# Results for crystals that contain magnesium: band gap, effective hole mass and formation energy

The table below lists the band gap, effective hole mass and formation energy of 9 crystals that contain magnesium. All values were calculated with LDA in GPAW.

```
crystal,structure,band gap (eV),hole mass (mₑ),formation energy (eV/atom)
MgCd2HgTe4,Pm,0.5,0.13,-0.427
BaMg2BiAs,C2/m,0.6,0.17,-0.805
MgZnSe2,P6_3mc,1.6,0.32,-0.933
Mg3PbSe4,P-43m,1.2,0.66,-0.942
Mg2SiGeN4,P2_1,3.7,1.56,-1.162
Mg3HgS4,P-4m2,1.8,0.61,-1.206
Mg3TeS2,P3m1,1.2,0.43,-1.238
MgZn2CdO4,P3m1,0.6,0.63,-1.850
MgZnO2,R-3m,2.9,1.06,-2.326
```

In most cases, a larger band gap goes together with a larger effective hole mass. Comparing MgZnSe2 with MgZn2CdO4 shows an exception. The band gap of MgZnSe2 is larger (1.6 eV against 0.6 eV), while its effective hole mass is smaller (0.32 mₑ against 0.63 mₑ).

The same departure from the tendency is seen for Mg3HgS4 relative to Mg3PbSe4. Mg3HgS4 has a larger band gap, 1.8 eV as opposed to 1.2 eV. Its effective hole mass is nevertheless smaller, at 0.61 mₑ compared with 0.66 mₑ for Mg3PbSe4. Of the crystals in the table, Mg2SiGeN4 has the largest band gap, at 3.7 eV, and MgCd2HgTe4 has the smallest, at 0.5 eV.